For 9 crystals that contain oxygen, we calculate the minimum direct gaps with r2SCANh, running the calculations in VASP 6.6.1, and collect the results in the table below. All calculations start from crystal structures that PBEsol has already relaxed. One column, the mean atomic mass, stands apart: the formula determines it, not the calculations.

| crystal | structure | minimum direct gap (eV) | mean atomic mass (u) |
|---|---|---|---|
| Sr2ZrHfO6 | Fm-3m | 4.95 | 54.09 |
| HfCd2SnO6 | P4/m | 2.70 | 61.80 |
| BaSrHfTiO6 | F-43m | 3.79 | 54.73 |
| HfGeO4 | P-42_1m | 4.16 | 52.52 |
| ZrGeO4 | Pc | 5.12 | 37.98 |
| Y3ScO6 | R3 | 6.11 | 40.77 |
| HfO2 | P4_2/nmc | 6.21 | 70.16 |
| BaSrTi2O6 | Pm | 3.58 | 41.67 |
| KLaHfTiO6 | Pmm2 | 3.81 | 50.04 |

We find no obvious pattern linking the minimum direct gap to the mean atomic mass across the table. Split the table in two: 3 crystals contain titanium and average a minimum direct gap of 3.73 eV, and the remaining ones average 4.88 eV. Between HfCd2SnO6, at 2.70 eV, and HfO2, at 6.21 eV, lie the minimum direct gaps of all the other crystals. Compare Y3ScO6 and HfO2: almost equal in minimum direct gap (6.11 eV and 6.21 eV), they part ways in mean atomic mass (40.77 u and 70.16 u).